Calculated values of density of states near the Fermi level and mean nearest-neighbour distance across crystals with the bcc structure

For 10 crystals with the bcc structure, we report the density of states near the Fermi level and mean nearest-neighbour distance as obtained from calculations with PBEsol, run in GPAW.

```
crystal,DOS within 0.2 eV of the Fermi level (states/eV per atom),mean nearest-neighbour distance (Å)
Co,1.480,2.4009
Cr,0.687,2.4397
Pt,0.959,2.7031
Mo,0.618,2.7092
Al,0.417,2.7856
Hf,1.803,3.0292
Zr,1.641,3.0434
Mg,0.426,3.0781
Pb,0.574,3.3804
Rb,0.892,4.8261
```

There is no evident connection between the mean nearest-neighbour distance and the density of states near the Fermi level of the crystals listed here. Among the crystals listed, the largest mean nearest-neighbour distance belongs to Rb (4.8261 Å) and the smallest mean nearest-neighbour distance to Co (2.4009 Å). Although the mean nearest-neighbour distance of Zr is close to that of Mg, at 3.0434 Å compared with 3.0781 Å, the two crystals have clearly different densities of states near the Fermi level, 1.641 states/eV per atom for Zr and 0.426 states/eV per atom for Mg.